### Calculated net spin moment per atom, formation energy and degree of spin polarisation near the Fermi level of crystals that contain cobalt

The table lists the net spin moment per atom, formation energy and degree of spin polarisation near the Fermi level of 10 crystals that contain cobalt. The values were calculated with PBE in VASP.

```
crystal	structure	net moment per atom (μB)	formation energy (eV/atom)	degree of spin polarisation (%)
Al5Co4Ni	P4/m	0.1	-0.607	27
Ti4CoNiCu2	P4mm	0.1	-0.175	18
Ba2TaCoO6	P4/mmm	0.3	-2.483	58
CoBC	P-6m2	0.6	0.290	87
ZnCo	NiAs type	0.7	0.047	64
Co3Cu	P-6m2	1.2	0.070	68
Co2Pd	P-3m1	1.3	0.076	62
Co4AgRh	P-6	1.3	0.222	68
FeCo4	I4/mmm	1.8	0.019	66
Fe4CoNi	Amm2	2.2	-0.003	66
```

Among these crystals, the formation energy is highest for CoBC and lowest for Ba2TaCoO6. The values are 0.290 eV/atom and -2.483 eV/atom. The table shows a tendency. The higher the formation energy, the higher the degree of spin polarisation near the Fermi level, in most cases. The tendency does not hold for Co2Pd and FeCo4. The formation energy of Co2Pd is higher: 0.076 eV/atom against 0.019 eV/atom. But its degree of spin polarisation near the Fermi level is lower: 62 % against 66 %. The comparison of Ti4CoNiCu2 with Ba2TaCoO6 also runs against the tendency. The formation energy of Ti4CoNiCu2 is -0.175 eV/atom, and that of Ba2TaCoO6 is -2.483 eV/atom. The degree of spin polarisation near the Fermi level of Ti4CoNiCu2, however, is lower, at 18 % compared with 58 %.